For 6 crystals that contain antimony, the bulk modulus, maximum zone-centre phonon frequency without LO shift, band gap and minimum optical phonon frequency were calculated with WC in SIESTA 5.4.2. The results are given in the following table.

\begin{tabular}{lrrrrr}
\hline
crystal & structure & bulk modulus (GPa) & max. phonon at Γ, no LO shift (cm⁻¹) & band gap (eV) & min. optical phonon at Γ (cm⁻¹) \\
\hline
TaFeSb & half-Heusler & 194.9 & 277.83 & 0.842 & 184 \\
B2SbAs & P3m1 & 111.4 & 661.73 & 0.664 & 105 \\
ZnAlSbSe & R3m & 54.3 & 344.83 & 0.204 & 45 \\
GaInSb2 & P3m1 & 45.5 & 208.20 & 0.000 & 30 \\
GaIn2SbAs2 & Imm2 & 53.9 & 248.84 & 0.000 & 50 \\
Ga2SbAs & P3m1 & 57.6 & 253.10 & 0.000 & 42 \\
\hline
\end{tabular}

The data indicate that band gap and bulk modulus tend to increase together. A larger band gap is mostly accompanied by a higher bulk modulus. The tendency is not followed by ZnAlSbSe and Ga2SbAs. Here ZnAlSbSe has the larger band gap, 0.204 eV compared with 0.000 eV, while its bulk modulus of 54.3 GPa is lower than the value of 57.6 GPa for Ga2SbAs. For the 3 crystals in the table that contain gallium, the mean band gap amounts to 0.000 eV. The remaining crystals average 0.570 eV.

The band gaps here are from WC, which usually gives smaller values than measurement.